The 16 point defects in crystals that contain iodine in the table below were treated with PET-OMat-S+D3(BJ) in UPET 0.3.1, and their calculated maximum shift of a host atom and outward shift of the neighbours are listed.

```json
[
  {"crystal": "Mg3ICl5", "crystal structure": "P31m", "defect": "Mg-on-Cl antisite (site 1 of 2), cell of 27 atoms", "max. shift of a host atom (Å)": 0.5, "mean outward shift of neighbours (Å)": -0.44},
  {"crystal": "SbSeI", "crystal structure": "Pnma", "defect": "Se-on-I antisite, cell of 24 atoms", "max. shift of a host atom (Å)": 0.3, "mean outward shift of neighbours (Å)": -0.28},
  {"crystal": "Cd2AsI", "crystal structure": "R3m", "defect": "Cd-on-As antisite, cell of 28 atoms", "max. shift of a host atom (Å)": 0.6, "mean outward shift of neighbours (Å)": -0.18},
  {"crystal": "SnPb2I4Br2", "crystal structure": "P3m1", "defect": "I vacancy (site 2 of 4), cell of 35 atoms", "max. shift of a host atom (Å)": 0.3, "mean outward shift of neighbours (Å)": -0.16},
  {"crystal": "Ag4I3Cl", "crystal structure": "P3m1", "defect": "Ag vacancy (site 1 of 4), cell of 31 atoms", "max. shift of a host atom (Å)": 0.2, "mean outward shift of neighbours (Å)": -0.11},
  {"crystal": "InCuPI", "crystal structure": "I2_12_12_1", "defect": "P vacancy, cell of 31 atoms", "max. shift of a host atom (Å)": 1.2, "mean outward shift of neighbours (Å)": -0.09},
  {"crystal": "GaCuI4", "crystal structure": "I-4", "defect": "Cu vacancy, cell of 29 atoms", "max. shift of a host atom (Å)": 0.1, "mean outward shift of neighbours (Å)": -0.07},
  {"crystal": "SnPb2I6", "crystal structure": "P-3m1", "defect": "Sn vacancy, cell of 35 atoms", "max. shift of a host atom (Å)": 0.1, "mean outward shift of neighbours (Å)": -0.04},
  {"crystal": "Na3Li3I2Cl4", "crystal structure": "P2/m", "defect": "Na vacancy (next to 3 Cl and 3 I), cell of 23 atoms", "max. shift of a host atom (Å)": 0.2, "mean outward shift of neighbours (Å)": -0.02},
  {"crystal": "CdPbI4", "crystal structure": "R-3m", "defect": "Cd vacancy, cell of 23 atoms", "max. shift of a host atom (Å)": 0.1, "mean outward shift of neighbours (Å)": 0.00},
  {"crystal": "CsGeIBr2", "crystal structure": "Amm2", "defect": "I vacancy, cell of 29 atoms", "max. shift of a host atom (Å)": 0.4, "mean outward shift of neighbours (Å)": 0.03},
  {"crystal": "NiIBr", "crystal structure": "R3m", "defect": "Ni vacancy, cell of 23 atoms", "max. shift of a host atom (Å)": 0.1, "mean outward shift of neighbours (Å)": 0.05},
  {"crystal": "MgHgI4", "crystal structure": "P2_1/m", "defect": "I-on-Hg antisite, cell of 24 atoms", "max. shift of a host atom (Å)": 0.9, "mean outward shift of neighbours (Å)": 0.18},
  {"crystal": "Cs2PdI6", "crystal structure": "Fm-3m", "defect": "Pd vacancy, cell of 35 atoms", "max. shift of a host atom (Å)": 0.2, "mean outward shift of neighbours (Å)": 0.21},
  {"crystal": "NbSbI4Cl4", "crystal structure": "Imm2", "defect": "I vacancy (1-fold site), cell of 29 atoms", "max. shift of a host atom (Å)": 0.6, "mean outward shift of neighbours (Å)": 0.24},
  {"crystal": "CdHg3I8", "crystal structure": "P-42m", "defect": "I vacancy (next to 2 Hg), cell of 23 atoms", "max. shift of a host atom (Å)": 0.6, "mean outward shift of neighbours (Å)": 0.56}
]
```

The maximum shift of a host atom gives no useful indication of the outward shift of the neighbours for the crystals listed here. Of the crystals considered, the I vacancy in CdHg3I8 has the largest outward shift of the neighbours, at 0.56 Å, whereas the Mg-on-Cl antisite in Mg3ICl5, at -0.44 Å, has the smallest.